Elastic constant C12, elastic constant C11 and elastic constant C44 computed for elemental crystals

For 6 elemental crystals, elastic constant C12, elastic constant C11 and elastic constant C44 were computed at the PBE level with Quantum ESPRESSO 7.5, as listed below.

```
crystal      C12 (GPa)  C11 (GPa)  C44 (GPa)
Mg (hcp)          26.5         63       17.7
Au (I4/mmm)      121.7        165       30.8
Ge (Pm-3m)        29.6        147       11.6
Co (hcp)         167.8        353       96.4
Be (hcp)          32.0        316      164.9
Bi (Pm-3m)         9.6        121        5.5
```

Where the elastic constant C11 is higher, the elastic constant C12 is usually higher too. Compare Be with Au: elastic constant C11 316 GPa and 165 GPa, elastic constant C12 32.0 GPa and 121.7 GPa. Here the higher elastic constant C11 comes with the lower elastic constant C12. The elastic constant C12 ranges from 9.6 GPa for Bi to 167.8 GPa for Co.